The density of states near the Fermi level and work function shown below were not measured but calculated, with vdW-DF in SIESTA, for 8 films that contain aluminium. Before these calculations, the crystal structures had already been relaxed with a different method, PBEsol.

```
crystal         crystal structure                     film  DOS within 0.2 eV of the Fermi level (states/eV per atom)  work function (eV)
LuAlNiRe(110)               F-43m                    8.9 Å                                                       1.01                2.84
Al2Ni3Sn(110)                   –  12 Å, Sn at the surface                                                       0.49                4.02
TaNbAl6(010)                 C2/m                    9.6 Å                                                       0.44                4.10
AlMoB(001)                   Cmcm                    7.7 Å                                                       0.50                4.16
AlIn2Ni2(0001)                  –  10 Å, Al at the surface                                                       0.35                4.19
Al2FeNi3(110)                   –  12 Å, Fe at the surface                                                       0.65                4.42
ZnAl3C3(11-20)                R3m                    8.4 Å                                                       0.39                4.72
Al2Ni3Pt(110)                   –  12 Å, Pt at the surface                                                       0.59                4.92
```

Knowing the density of states near the Fermi level of a crystal in this table does not tell us much about its work function, since the two show no clear relation here. Reading down the column, we find that the density of states near the Fermi level is highest for LuAlNiRe(110), at 1.01 states/eV per atom, and lowest for AlIn2Ni2(0001), at 0.35 states/eV per atom.